### Survey of formation energy, lattice parameter a and Fermi velocity in crystals of space group Pmmm

This table collects the formation energy, lattice parameter a and Fermi velocity of 12 crystals of space group Pmmm. The values come from LAK calculations carried out in VASP. These calculations leave open whether every crystal listed can be made. Some are known only on paper.

```
crystal,formation energy (eV/atom),a (Å),mean Fermi velocity (×10⁵ m/s)
Zr2SiGe,-0.495,3.82,4.94
TiPtSi2,-0.448,3.55,5.00
Ti2SiGe,-0.384,3.68,4.11
Hf2SiGe,-0.336,3.78,5.58
TaCoIrRu,-0.319,3.79,3.82
HfTaSi2,-0.230,3.73,6.46
NbCoIrRu,-0.219,3.81,3.97
TaNbSi2,-0.219,3.61,7.92
TaVSi2,-0.183,3.48,6.01
AlCu3,-0.134,2.78,10.54
Ta2SiGe,-0.054,3.61,7.96
CoIrRuW,-0.027,3.72,5.16
```

The lattice parameter a ranges from 2.78 Å for AlCu3 to 3.82 Å for Zr2SiGe. Where the Fermi velocity is higher, the lattice parameter a is mostly smaller. HfTaSi2 and TiPtSi2 depart from this. HfTaSi2 has the higher Fermi velocity (6.46 ×10⁵ m/s against 5.00 ×10⁵ m/s), yet its lattice parameter a is larger (3.73 Å against 3.55 Å). In the series Ti2SiGe 3.68 Å, Zr2SiGe 3.82 Å, Hf2SiGe 3.78 Å, only one element changes, moving down its group, but the lattice parameter a neither rises nor falls throughout.